## On the bulk modulus, elastic constant C44, Young's modulus and mean nearest-neighbour distance of elemental crystals

The table below lists the bulk modulus, elastic constant C44, Young's modulus and mean nearest-neighbour distance of 10 elemental crystals. All values were calculated with revPBE using SIESTA 5.4.2.

\begin{tabular}{lrrrr}
\hline
crystal & bulk modulus (GPa) & C44 (GPa) & Young's modulus (GPa) & mean nearest-neighbour distance (Å) \\
\hline
C (P6\_3/mmc) & 411 & 443 & 1079.34 & 1.5539 \\
Si (P6\_3/mmc) & 86 & 50 & 148.70 & 2.3801 \\
Ni (fcc) & 169 & 117 & 197.45 & 2.5073 \\
Pd (fcc) & 157 & 64 & 109.77 & 2.8003 \\
Pt (fcc) & 237 & 67 & 138.56 & 2.8158 \\
Al (hcp) & 77 & 14 & 65.39 & 2.8365 \\
Ti (fcc) & 109 & 60 & 91.08 & 2.9317 \\
Mg (hcp) & 36 & 21 & 50.81 & 3.1890 \\
Sr (bcc) & 18 & 18 & 29.08 & 4.0965 \\
Ba (bcc) & 20 & 18 & 37.91 & 4.2280 \\
\hline
\end{tabular}

The values of the Young's modulus extend from 29.08 GPa, obtained for Sr, up to 1079.34 GPa, obtained for C. The mean nearest-neighbour distance and the Young's modulus are broadly related in the opposite sense, a larger mean nearest-neighbour distance usually going with a lower Young's modulus. The tendency does not hold for Ni and Si. Here Ni has the larger mean nearest-neighbour distance (2.5073 Å, against 2.3801 Å for Si), but its Young's modulus, 197.45 GPa, is higher than the 148.70 GPa found for Si.